# Table of formation energy and maximum atomic spin moment for crystals of space group C222_1 that contain oxygen

Here are 8 crystals of space group C222_1 that contain oxygen with their formation energy and maximum atomic spin moment. The values were calculated with PBE+U, using VASP. I should add that the mean atomic mass was not calculated in the runs. You get it from the formula alone.

```
crystal     formation energy (eV/atom)  max. spin moment of an atom (μB)  mean atomic mass (u)
Tl2CoGe2O6                      -1.684                               2.7                  64.4
Lu3VO7                          -3.580                               0.0                  62.5
Gd3NbO7                         -3.682                               6.8                  61.5
Y3VO7                           -3.530                               0.0                  39.1
V2Cu4O7                         -1.477                               0.0                  36.0
Rb2FeSi2O6                      -2.674                               3.7                  34.4
MnFe2Co2O8                      -1.503                               4.3                  31.7
Na3LiV2O7                       -2.357                               0.0                  22.3
```

The formation energy is almost identical for V2Cu4O7 and MnFe2Co2O8, at -1.477 eV/atom and -1.503 eV/atom. Their maximum atomic spin moment is not: 0.0 μB for V2Cu4O7 and 4.3 μB for MnFe2Co2O8. If you sort the crystals by formation energy, the maximum atomic spin moment jumps around without any clear trend. Among the 4 crystals that contain vanadium, the maximum atomic spin moment averages 0.0 μB, while the other crystals average 4.4 μB.